This table collects calculated values for 15 crystals of space group I4mm. The properties shown are density of states near the Fermi level and formation energy, and every value comes from PBE calculations in CP2K.

```
crystal     DOS within 0.2 eV of the Fermi level (states/eV per atom)  formation energy (eV/atom)
SrAuSi3                                                         0.264                     −0.3513
LaAl3Ag                                                         0.266                     −0.4313
VMo2Si5Ge                                                       0.272                     −0.3791
TiTaWC3                                                         0.315                     −0.5772
LaIrSi3                                                         0.319                     −0.7975
Hf2TiNb2N5                                                      0.364                     −1.5285
Zr2Nb3C2N3                                                      0.370                     −1.0583
ScGaInAs3                                                       0.402                     −0.4205
NiIrRuSi6                                                       0.412                     −0.3304
BaFe2AsP                                                        0.616                     −0.6066
Al3NiW                                                          0.630                     −0.1440
Al3IrW                                                          0.687                     −0.2836
KLaCrO4                                                         0.712                     −2.3440
LaNi2GeSn                                                       0.776                     −0.5312
NiCuRu                                                          1.269                      0.1670
```

It is natural to ask whether the formation energy and the density of states near the Fermi level are linked. For the crystals in this table, there is no clear sign that they are. If we pick out the 4 crystals that contain nickel, their mean density of states near the Fermi level comes to 0.772 states/eV per atom. The others have a mean density of states near the Fermi level of 0.417 states/eV per atom. The density of states near the Fermi level spans a range from 0.264 states/eV per atom for SrAuSi3 up to 1.269 states/eV per atom for NiCuRu. These are the lowest and highest values in the table.